Computed values for phosphorus vacancies: outward shift of the neighbours and maximum shift of a host atom

Calculations with PBEsol, performed in VASP 6.6.1, provide the outward shift of the neighbours and maximum shift of a host atom of 19 phosphorus vacancies, which are shown in the table.

```
crystal,crystal structure,defect,mean outward shift of neighbours (Å),max. shift of a host atom (Å)
CsSbP2O8,P-3,"P vacancy, cell of 35 atoms",-0.63,2.481
Al4Sb2AsP,Cm,"P vacancy, cell of 31 atoms",-0.38,1.348
AlGa2In2P5,R3m,"P vacancy (site 4 of 5), cell of 29 atoms",-0.31,0.512
Al2In3SbP4,Cm,"P vacancy (site 3 of 4), cell of 29 atoms",-0.30,1.398
Al2Ga3P5,R3m,"P vacancy (site 2 of 5), cell of 29 atoms",-0.24,0.331
Ga3SbP2,P3m1,"P vacancy (site 2 of 2), cell of 23 atoms",-0.23,0.526
AlP,wurtzite,"P vacancy, cell of 35 atoms",-0.21,0.316
GaIn2As2P,P3m1,"P vacancy, cell of 23 atoms",-0.20,1.028
Al5InP6,P3m1,"P vacancy (site 5 of 6), cell of 47 atoms",-0.17,0.435
Ga5InP6,Pmm2,"P vacancy (site 1 of 4), cell of 23 atoms",-0.16,0.337
Al2GaP3,P3m1,"P vacancy (next to 1 Al and 3 Ga), cell of 23 atoms",-0.15,0.364
In4As3P,R3m,"P vacancy, cell of 31 atoms",-0.15,0.600
Ga2PN,P3m1,"P vacancy (site 1 of 2), cell of 31 atoms",-0.14,0.460
BPO4,I-4,"P vacancy, cell of 29 atoms",-0.10,0.311
Hf2Nb2PC2N,I4/mmm,"P vacancy, cell of 31 atoms",-0.09,0.104
Fe2P,P-62m,"P vacancy (site 1 of 2), cell of 26 atoms",-0.04,0.651
NbP,I4_1md,"P vacancy, cell of 35 atoms",0.01,0.048
TaNb3P4,C2,"P vacancy (site 3 of 3), cell of 31 atoms",0.01,0.038
GaB4P5,Cm,"P vacancy (site 1 of 5), cell of 29 atoms",0.26,0.325
```

A larger maximum shift of a host atom usually goes together with a smaller outward shift of the neighbours in this table. A case that does not fit is that of the P vacancy in Fe2P and the P vacancy in AlP. The maximum shift of a host atom is 0.651 Å for the P vacancy in Fe2P and 0.316 Å for the P vacancy in AlP, and the outward shift of the neighbours is −0.04 Å and −0.21 Å, so the crystal with the larger maximum shift of a host atom here has the larger outward shift of the neighbours. Of all the entries, the P vacancy in TaNb3P4 shows the smallest maximum shift of a host atom and the P vacancy in CsSbP2O8 the largest, with values of 0.038 Å and 2.481 Å respectively.